## Ionisation energy and electron affinity computed for films with (11-20) faces

What follows is a table of ionisation energy and electron affinity for 19 films with (11-20) faces, computed with LDA in SIESTA. The structures were not relaxed with the same method. That step had been done with PBEsol beforehand.

```
crystal,crystal structure,film,ionisation energy (eV),electron affinity (eV)
Li4CuAuSb2(11-20),R3m,6.8 Å,3.71,3.60
CrAgS2(11-20),R3m,6.9 Å,4.91,4.87
InTlS2(11-20),P6_3/mmc,3.8 Å,5.85,3.96
AlIn2Sb3(11-20),P3m1,6.8 Å,4.80,4.66
ZnSiN2(11-20),R-3m,8.5 Å,5.50,3.97
AlGaInSb3(11-20),P3m1,6.6 Å,4.79,4.73
LiNbS2(11-20),P6_3/mmc,8.3 Å,4.22,4.19
NaLi5P2(11-20),P3m1,10.8 Å,3.26,2.12
Si2GeSn(11-20),P3m1,"8.1 Å, H-capped",4.83,3.43
ZnHgS2(11-20),P3m1,5.9 Å,5.97,3.87
Ga3In2Sb5(11-20),R3m,6.7 Å,4.70,4.65
Ga2AsP(11-20),R3m,5.9 Å,5.27,5.05
NiTeSe(11-20),P3m1,3.7 Å,4.60,4.52
Mg2TeS(11-20),P3m1,10.7 Å,5.70,3.29
Al2GaAs2P(11-20),P3m1,5.9 Å,5.46,5.16
Al3In2AsP4(11-20),R3m,6.0 Å,5.47,4.98
Al2O3(11-20),R-3,7.2 Å,7.63,4.19
ZnCdO2(11-20),P3m1,8.4 Å,5.92,5.07
AlGaAsN(11-20),P3m1,5.3 Å,5.15,4.31
```

The ionisation energy ranges from 3.26 eV for NaLi5P2(11-20) up to 7.63 eV for Al2O3(11-20). If you sort the crystals by ionisation energy, the electron affinity jumps around without any clear trend. The 3 crystals that contain lithium have a mean ionisation energy of 3.73 eV, the others one of 5.41 eV.